Films that contain iridium and their calculated work function and density of states near the Fermi level

This entry collects the work function and density of states near the Fermi level of 12 films that contain iridium. The values are results of PBEsol calculations performed with CP2K. All structures used here were first relaxed with r2SCAN.

```
crystal           crystal structure    film  work function (eV)  DOS within 0.2 eV of the Fermi level (states/eV per atom)
Ba2IrO4(001)                 I4/mmm   6.6 Å               2.070                                                       0.54
Al3Ir(11-20)                   R-3m   8.6 Å               4.317                                                       0.46
BaIr2B2(101)                 I4/mmm  11.1 Å               4.325                                                       0.47
Ti3In3Ir2(10-10)              P-62m   6.3 Å               4.412                                                       0.83
PdIrGe2(010)                 Pmc2_1  18.6 Å               4.462                                                       0.22
Al4CoIr2(0001)                 R-3m   6.6 Å               4.496                                                       0.53
Al5Co2NiIr2(110)               P2/m   7.9 Å               4.573                                                       0.60
NiIrSi2(100)                 Pmn2_1   3.4 Å               4.610                                                       0.70
Ti2NiIrSi2(100)              Pmn2_1   3.7 Å               4.650                                                       1.01
CoIrSiGe(001)                  P2_1  14.1 Å               4.950                                                       0.65
IrRuSi2(110)                 P4/mmm  10.5 Å               5.060                                                       0.32
NiIrSi4(11-20)                 R-3m   7.8 Å               5.120                                                       0.40
```

For the crystals listed, knowledge of the density of states near the Fermi level gives little indication of the work function. A similar density of states near the Fermi level, 0.54 states/eV per atom for Ba2IrO4(001) and 0.53 states/eV per atom for Al4CoIr2(0001), is accompanied here by a distinct difference in work function, 2.070 eV as compared with 4.496 eV.